**Computed ionisation energy and band gap across single layers**

Calculations with HSEsol in VASP 6.6.1 provided the ionisation energy and band gap of 8 single layers, which are summarized in the table below. The geometries were taken from an earlier relaxation with rev-vdW-DF2.

```
crystal,ionisation energy (eV),band gap (eV)
GeSnSb4Te8,5.055,0.8
BAs,5.259,1.2
PbSb2Te4,5.459,1.1
GeBi2Te4,5.595,1.3
MgIn2Se4,5.957,1.6
TlAuI4,6.641,1.4
NiSnBr6,7.735,2.8
ScFeCl6,8.832,3.1
```

The highest ionisation energy in the table belongs to ScFeCl6, at 8.832 eV, and the lowest to GeSnSb4Te8, at 5.055 eV. When the crystals are compared pairwise, the one with the larger band gap mostly has the higher ionisation energy too. Against this trend, BAs has a larger band gap than PbSb2Te4 (1.2 eV versus 1.1 eV), and still the ionisation energy of BAs is lower: 5.259 eV against 5.459 eV. The mean ionisation energy is 6.885 eV for the crystals outside the group of 3 that contain tellurium, and 5.370 eV within that group.